The table lists minimum direct gap and mean nearest-neighbour distance for 18 sheets that contain platinum, calculated with PBE+D3(BJ) in GPAW.

```
crystal                             form  minimum direct gap (eV)  mean nearest-neighbour distance (Å)
PtSn2Se4S2                  single layer                      1.2                               2.5423
PtS2         parallel, S over a deeper S                      1.2                               2.3915
PtO2                        single layer                      2.1                               2.0438
PtSeS            turned 180°, Se over Pt                      1.0                               2.4459
PtPI                        single layer                      1.6                               2.5585
PtPBr                           2 layers                      1.6                               2.4830
HfPtS4                          2 layers                      1.2                               2.4322
ZrPtTe2Se2                  single layer                      0.6                               2.6184
Pt2PBr                          2 layers                      0.7                               2.4576
PtTe2                       single layer                      1.2                               2.6861
ZrPtSe2S2                   single layer                      0.9                               2.4823
Pt4Te2Se3S3                 single layer                      0.6                               2.4906
Pt3SeS5                         2 layers                      0.7                               2.4064
PtTeSe           turned 180°, Te over Se                      0.6                               2.5945
PtAsBr                          2 layers                      1.3                               2.5490
Pt2SnS6                     single layer                      2.0                               2.4158
PtTeS                       single layer                      1.3                               2.5317
PtSe2               parallel, Se over Pt                      1.1                               2.5163
```

Sorting the crystals by mean nearest-neighbour distance leaves the minimum direct gaps without a clear trend. PtTe2 tops the table in mean nearest-neighbour distance with 2.6861 Å, while PtO2 comes last with 2.0438 Å.